Here we have 9 crystals that contain oxygen, and for each one the net spin moment per atom and band gap were calculated with PBE+U, using VASP. The starting point is a set of structures relaxed with PBE, a different method from the one behind these results.

```
crystal     structure  net moment per atom (μB)  band gap (eV)
FeO          P4_2/mmc                      2.00           0.00
SrMnFeBiO6         R3                      0.80           0.99
MnH4BrClO2         Cm                      0.56           3.58
CuO2            Fd-3m                      0.33           0.00
LaCeTeO2         I4mm                      0.20           2.01
NbIr2RuO8        Cmm2                      0.05           0.00
Co7AgO8          R-3m                      0.00           1.75
FeCO3            R-3c                      0.00           0.00
NaCrO2           C2/m                      0.00           3.16
```

If you split the table, the 3 crystals that contain iron come to a mean net spin moment per atom of 0.93 μB, and the rest to 0.19 μB. In this table the net spin moment per atom and the band gap don't show any clear relation to each other.